In this example, 7 crystals with the wurtzite structure are compared. Their band gap, volume per atom and lattice parameter c were calculated with SCAN, using VASP. The mean atomic mass in the table is not a result of the calculations. It follows directly from the formula.

\begin{tabular}{lrrrr}
\hline
crystal & band gap (eV) & mean atomic mass (u) & volume per atom (Å³) & c (Å) \\
\hline
CdSe & 0.99 & 95.7 & 28.680 & 7.067 \\
InAs & 0.00 & 94.9 & 28.252 & 7.078 \\
InS & 0.00 & 73.4 & 27.581 & 8.205 \\
AlAs & 2.04 & 51.0 & 22.799 & 6.584 \\
GaAs & 0.67 & 72.3 & 22.735 & 6.585 \\
ZnS & 2.78 & 48.7 & 19.374 & 6.226 \\
WN & 0.00 & 98.9 & 11.600 & 6.456 \\
\hline
\end{tabular}

The series AlAs 2.04 eV, GaAs 0.67 eV, InAs 0.00 eV shows what happens when one element is moved down its group of the periodic table: the band gap decreases at every step. In general, the mean atomic mass tends to be lower where the band gap is larger. This is a tendency, not a strict rule. An exception to this tendency is formed by CdSe and InS. The band gap of CdSe is larger (0.99 eV against 0.00 eV), yet its mean atomic mass (95.7 u) is higher than that of InS (73.4 u).